For this report, the formation energy, lattice parameter a and density of states near the Fermi level of 17 crystals of space group P4mm that contain nitrogen were calculated with PBEsol using VASP, and the results are collected in the following table. Calculations like these do not establish whether all of the crystals can be made in practice, and some of them exist only on paper.

| crystal | formation energy (eV/atom) | a (Å) | DOS within 0.2 eV of the Fermi level (states/eV per atom) |
|---|---|---|---|
| In3Au3P2N2 | 0.58 | 4.19 | 0.31 |
| In3Au3As2N2 | 0.50 | 4.22 | 0.33 |
| In3Au3Sb2N2 | 0.46 | 4.30 | 0.41 |
| In3Au3Bi2N2 | 0.46 | 4.37 | 0.43 |
| In3Ag3Bi2N2 | 0.41 | 4.40 | 0.40 |
| In3Cu3Bi2N2 | 0.38 | 4.22 | 0.44 |
| TaMo2SbN2 | -0.16 | 3.08 | 0.44 |
| Sr2GaAsN4 | -0.42 | 3.81 | 0.28 |
| Ti2TaWN2 | -0.66 | 3.05 | 0.78 |
| HfNb2WN2 | -0.73 | 3.12 | 0.74 |
| HfWMo2N2 | -0.77 | 3.09 | 0.38 |
| Ta3W3N4 | -0.80 | 3.02 | 0.29 |
| HfV2WN2 | -0.87 | 3.07 | 0.54 |
| Sr2VGaN4 | -0.89 | 3.80 | 0.09 |
| Ti2HgN2 | -0.95 | 3.88 | 0.47 |
| HfV3CN3 | -1.15 | 2.98 | 0.76 |
| Hf2TiVN4 | -1.73 | 3.08 | 0.49 |

The formation energy and the lattice parameter a appear to be linked, since a higher formation energy generally comes with a larger lattice parameter a in this set. Not all crystals fit this pattern, as the case of Ti2TaWN2 and Ti2HgN2 shows: the formation energy of Ti2TaWN2 is higher (-0.66 eV/atom against -0.95 eV/atom), while its lattice parameter a is smaller (3.05 Å against 3.88 Å). The 6 crystals that contain indium have a mean lattice parameter a of 4.28 Å, compared with 3.27 Å for the rest. Of all the crystals in the table, In3Ag3Bi2N2 has the largest lattice parameter a at 4.40 Å, while HfV3CN3 has the smallest lattice parameter a at 2.98 Å. When only one element is changed down a group, as in In3Au3P2N2 4.19 Å, In3Au3As2N2 4.22 Å, In3Au3Sb2N2 4.30 Å, In3Au3Bi2N2 4.37 Å, the lattice parameter a goes up at every step.